Calculations with HSE06+D3(BJ) in the unnamed plane-wave code provide the formation energy and minimum direct gap of the 10 crystals that contain oxygen gathered in the table below. The mean atomic mass is listed alongside the calculated values, although it follows simply from the composition given by the formula.

```
crystal    structure  formation energy (eV/atom)  mean atomic mass (u)  minimum direct gap (eV)
TeCO             R3m                     -0.0235                    52                    3.906
H3Se2C4NO        P-1                     -0.0577                    22                    1.391
PH13C16O2        P-1                     -0.1283                     8                    1.851
H3C4O         P2_1/c                     -0.1323                     8                    3.846
H3C4S2NO         P-1                     -0.1790                    13                    1.984
SeO2            Aea2                     -0.4638                    37                    3.581
CSO              R3m                     -0.5359                    20                    6.249
SO2             Aea2                     -1.0576                    21                    5.035
SiGeO4        I4_1/a                     -2.1447                    27                    5.842
HfTiO6            Pm                     -2.3050                    40                    4.055
```

The formation energy broadly moves against the minimum direct gap, so that crystals whose minimum direct gap is larger tend to have a formation energy that is lower. Compare TeCO and H3C4S2NO. Although the minimum direct gap of TeCO is larger (3.906 eV against 1.984 eV), its formation energy (-0.0235 eV/atom) is higher than the -0.1790 eV/atom of H3C4S2NO. The 4 crystals that contain hydrogen have a mean minimum direct gap of 2.268 eV, whereas the others average 4.778 eV.